**Calculated ionisation energy, electron affinity and minimum direct gap of films with (001) faces**

For 16 films with (001) faces, the ionisation energy, electron affinity and minimum direct gap were calculated with HSE06@PBE. The program used was GPAW. The table below shows the results. All structures had first been relaxed with PBEsol. The properties were then calculated with another method.

```
crystal       crystal structure              film  ionisation energy (eV)  electron affinity (eV)  minimum direct gap (eV)
PtI2(001)                P2_1/c             6.8 Å                    6.11                   5.260                      1.0
SiGe(001)                  C2/c  13.9 Å, H-capped                    5.04                   3.472                      1.6
PdPtSe4(001)             P2_1/c             5.9 Å                    5.78                   4.134                      1.7
Ge(001)                P4_32_12  10.5 Å, H-capped                    5.31                   3.627                      1.8
Ta3N5(001)                 Cmcm             5.1 Å                    5.79                   3.968                      1.9
Si(001)                 diamond   5.4 Å, H-capped                    5.79                   3.072                      2.7
BaZrS3(001)                Pnma             6.9 Å                    6.63                   3.820                      2.8
SrZnO2(001)                Pnma            16.9 Å                    6.71                   3.018                      3.7
AlGaO3(001)                C2/m            22.2 Å                    8.01                   4.259                      3.8
MgS(001)              rock salt            15.5 Å                    6.13                   2.243                      4.2
CaO(001)              rock salt             7.2 Å                    5.31                   1.057                      4.2
LiI(001)              rock salt            14.8 Å                    6.56                   1.364                      5.2
LuNbO4(001)                P2/c             7.8 Å                    8.51                   2.948                      5.6
HfO2(001)              I4_1/amd            13.1 Å                    7.12                   1.699                      5.6
RbCl(001)             rock salt            13.1 Å                    7.06                   0.984                      6.1
BeO(001)               P4_2/mnm            12.1 Å                    8.35                   1.204                      7.1
```

The largest electron affinity in the table belongs to PtI2(001) (5.260 eV), and the smallest to RbCl(001) (0.984 eV). Crystals with a larger minimum direct gap mostly have a smaller electron affinity. This is a tendency, not a strict rule. AlGaO3(001) and SiGe(001) do not follow this tendency. AlGaO3(001) has the larger minimum direct gap (3.8 eV against 1.6 eV), but its electron affinity is larger (4.259 eV against 3.472 eV).